Crystals of space group P-3m1 that contain tin compared by densities of states near the Fermi level

Below are 8 crystals of space group P-3m1 that contain tin. Their densities of states near the Fermi level were calculated using PBEsol as implemented in CP2K. Note on the columns: the mean atomic mass is taken from the formula, not calculated.

```
crystal	mean atomic mass (u)	DOS within 0.2 eV of the Fermi level (states/eV per atom)
Ge2Sn	88.0	0.06
CuAuSn2	124.5	0.32
LiCuSn2	77.0	0.34
LiZnSn2	77.4	0.35
Sr2VSnS6	53.7	0.35
LiAgSn2	88.1	0.38
InPdSn2	114.7	0.43
LiNiSn2	75.8	0.44
```

At the top end, LiNiSn2 reaches a density of states near the Fermi level of 0.44 states/eV per atom, and at the bottom end Ge2Sn has 0.06 states/eV per atom. The density of states near the Fermi level and the mean atomic mass do not appear to be related here in any clear way.